For 7 crystals that contain aluminium, the effective electron mass, birefringence and Poisson's ratio given below were obtained from PBEsol calculations performed with VASP.

```
crystal     structure  electron mass (mₑ)  birefringence, extraordinary less ordinary index  Poisson's ratio
Mg2AlAgS4       I-42m               0.233                                           -0.0684           0.3641
CsAlS2          Fd-3m               0.329                                            0.0000           0.3659
Al3GaP4         P-43m               0.404                                            0.0000           0.2681
Sr2VAlO6        Fm-3m               1.181                                            0.0000           0.2360
CsAlSe2         Fd-3m               0.177                                            0.0000           0.4032
Mg2Al3GaO8       R-3m               0.347                                            0.0352           0.2870
AlPS4             I-4               0.722                                            0.0367           0.2260
```

The largest effective electron mass in the table is that of Sr2VAlO6, at 1.181 mₑ, whereas CsAlSe2, at 0.177 mₑ, has the smallest. Crystals with a larger effective electron mass tend to have a lower Poisson's ratio. Not all crystals follow this pattern. The effective electron mass is larger for CsAlS2 (0.329 mₑ) than for Mg2AlAgS4 (0.233 mₑ), whereas the Poisson's ratio of CsAlS2 (0.3659) is higher than that of Mg2AlAgS4 (0.3641).